### Table of minimum direct gap, density and mean nearest-neighbour distance for crystals that contain bismuth

For this exercise we computed the minimum direct gap, density and mean nearest-neighbour distance of 13 crystals that contain bismuth with PBE, using VASP, and collected the results in the following table. The mean atomic mass in the table is not a result of the calculations, since it follows directly from the chemical formula.

\begin{tabular}{lrrrr}
\hline
crystal & minimum direct gap (eV) & density (g/cm³) & mean atomic mass (u) & mean nearest-neighbour distance (Å) \\
\hline
TaBi3O7 (P-1) & 2.649 & 9.05 & 83.63 & 2.088 \\
LaGaBi2O6 (R3) & 2.524 & 7.84 & 72.26 & 2.142 \\
Ba2TaBiO6 (R-3) & 2.628 & 7.77 & 76.06 & 2.198 \\
LaAl2BiO6 (Imm2) & 3.304 & 7.41 & 49.78 & 2.016 \\
Ba2BiSbO6 (C2/m) & 2.568 & 7.21 & 70.14 & 2.199 \\
Sn4BiSb3O14 (R-3m) & 2.204 & 6.98 & 57.87 & 2.144 \\
Ta4AgBiO12 (P-1) & 2.587 & 6.60 & 68.48 & 1.911 \\
Ba2ZnBi2 (Ibam) & 0.386 & 6.48 & 151.60 & 3.109 \\
Ba2ZnBiSb (Ima2) & 0.420 & 5.89 & 134.16 & 3.070 \\
NaBiS2 (R-3m) & 1.620 & 5.03 & 74.02 & 2.878 \\
Ba3BiP (P-6m2) & 0.486 & 4.29 & 130.39 & 3.233 \\
BiCl3 (ReO3 type) & 1.254 & 3.27 & 78.83 & 2.715 \\
Ca3BiP (P-6m2) & 0.173 & 3.25 & 72.04 & 2.905 \\
\hline
\end{tabular}

On the whole, the mean nearest-neighbour distance falls as the minimum direct gap rises: where the minimum direct gap is larger, the mean nearest-neighbour distance is usually smaller. You can see an exception in Ba3BiP and Ca3BiP: Ba3BiP has the larger minimum direct gap of the two, 0.486 eV compared with 0.173 eV, and still its mean nearest-neighbour distance (3.233 Å) is larger than that of Ca3BiP (2.905 Å). A further exception is TaBi3O7. Its minimum direct gap of 2.649 eV is larger than that of Ta4AgBiO12, which has 2.587 eV, but its mean nearest-neighbour distance is larger, at 2.088 Å compared with 1.911 Å. Of all the crystals here, Ba3BiP has the largest mean nearest-neighbour distance (3.233 Å), while Ta4AgBiO12 has the smallest (1.911 Å).